**Table of mean nearest-neighbour distance and surface energy for films with (10-10) faces**

Table below has 17 films with (10-10) faces. Columns: mean nearest-neighbour distance and surface energy. All values calculated with PET-OMAD-S in UPET.

```
crystal	crystal structure	film	mean nearest-neighbour distance (Å)	surface energy (J/m²)
K(10-10)	P6_3/mmc	8.2 Å	4.60	0.07
CdTe(10-10)	wurtzite	15.9 Å	2.78	0.23
CuAuSn2(10-10)	P-3m1	11.0 Å	2.64	0.76
CuAuSb2(10-10)	P-3m1	7.4 Å	2.63	0.47
HgSe(10-10)	wurtzite	3.8 Å	2.57	0.16
ScRuGe(10-10)	P-62m	5.9 Å	2.54	2.12
Hf2S(10-10)	P6_3/mmc	5.8 Å	2.52	1.99
AlIn2P3(10-10)	P-3m1	13.2 Å	2.52	0.75
BaCu4As2(10-10)	R-3m	4.8 Å	2.50	0.95
TiS(10-10)	NiAs type	11.3 Å	2.39	1.08
GaP(10-10)	wurtzite	13.5 Å	2.32	0.76
MoN(10-10)	P6_3/mmc	12.3 Å	2.12	1.85
HfNbC2(10-10)	R-3m	3.7 Å	2.11	3.00
Hf2TiN3(10-10)	P-3m1	8.1 Å	2.07	2.87
GaIn5N6(10-10)	P31m	15.6 Å	2.05	1.45
Ti2VCN2(10-10)	P-3m1	7.8 Å	1.96	3.08
AlInO3(10-10)	P6_3/mmc	8.5 Å	1.91	1.07
```

For mean nearest-neighbour distance, K(10-10) is at the top with 4.60 Å and AlInO3(10-10) at the bottom with 1.91 Å. As mean nearest-neighbour distance goes up, surface energy mostly goes down. A few rows do not fit. Not all pairs follow. For ScRuGe(10-10), mean nearest-neighbour distance is 2.54 Å and surface energy is 2.12 J/m². For GaP(10-10), mean nearest-neighbour distance is 2.32 Å and surface energy is 0.76 J/m². So the larger mean nearest-neighbour distance comes with the higher surface energy here. Hf2S(10-10) also goes against the trend when compared with AlInO3(10-10). Its mean nearest-neighbour distance is larger (2.52 Å vs. 1.91 Å). Yet its surface energy is higher (1.99 J/m² vs. 1.07 J/m²). HgSe(10-10) and Hf2S(10-10) have nearly the same mean nearest-neighbour distance (2.57 Å and 2.52 Å). Their surface energies differ clearly: 0.16 J/m² and 1.99 J/m².